The table holds 13 films that contain platinum. It lists their mean nearest-neighbour distance and surface energy. MACE was used to compute these with MACE-MPA-0.

```json
[
  {"crystal": "TiNi2Pt2Mo(010)", "crystal structure": "Cm", "film": "5.5 Å", "mean nearest-neighbour distance (Å)": 2.51, "surface energy (J/m²)": 2.13},
  {"crystal": "FeCoPt(100)", "crystal structure": "Imm2", "film": "6.6 Å", "mean nearest-neighbour distance (Å)": 2.51, "surface energy (J/m²)": 2.07},
  {"crystal": "Fe3Ni2Pt(100)", "crystal structure": "Cmmm", "film": "3.6 Å", "mean nearest-neighbour distance (Å)": 2.45, "surface energy (J/m²)": 2.03},
  {"crystal": "ZrHfPdPtSi2(010)", "crystal structure": "Pmc2_1", "film": "7.5 Å", "mean nearest-neighbour distance (Å)": 2.54, "surface energy (J/m²)": 1.94},
  {"crystal": "CoPtSi2(100)", "crystal structure": "Pmn2_1", "film": "5.1 Å", "mean nearest-neighbour distance (Å)": 2.28, "surface energy (J/m²)": 1.80},
  {"crystal": "NiCu2Pt(010)", "crystal structure": "C2/m", "film": "5.3 Å", "mean nearest-neighbour distance (Å)": 2.49, "surface energy (J/m²)": 1.79},
  {"crystal": "Pd3Pt2(001)", "crystal structure": "Immm", "film": "7.0 Å", "mean nearest-neighbour distance (Å)": 2.74, "surface energy (J/m²)": 1.68},
  {"crystal": "Cu4Pt(001)", "crystal structure": "Immm", "film": "6.6 Å", "mean nearest-neighbour distance (Å)": 2.53, "surface energy (J/m²)": 1.60},
  {"crystal": "Al3CoNiPt(110)", "crystal structure": "C2/m", "film": "4.9 Å", "mean nearest-neighbour distance (Å)": 2.42, "surface energy (J/m²)": 1.59},
  {"crystal": "ZnPt(110)", "crystal structure": "P4/mmm", "film": "10.2 Å", "mean nearest-neighbour distance (Å)": 2.66, "surface energy (J/m²)": 1.46},
  {"crystal": "MgScPtSi(10-10)", "crystal structure": "P6_3mc", "film": "3.7 Å", "mean nearest-neighbour distance (Å)": 2.50, "surface energy (J/m²)": 1.39},
  {"crystal": "PdPtSi2(001)", "crystal structure": "P2_1/m", "film": "12.1 Å", "mean nearest-neighbour distance (Å)": 2.43, "surface energy (J/m²)": 1.35},
  {"crystal": "CrPtSb2(10-10)", "crystal structure": "P-3m1", "film": "14.3 Å", "mean nearest-neighbour distance (Å)": 2.74, "surface energy (J/m²)": 0.68}
]
```

Knowing the mean nearest-neighbour distance does not help to predict the surface energy for these crystals. A similar mean nearest-neighbour distance does not mean a similar surface energy. FeCoPt(100) and MgScPtSi(10-10) show this. Their mean nearest-neighbour distances are 2.51 Å and 2.50 Å, their surface energies 2.07 J/m² and 1.39 J/m².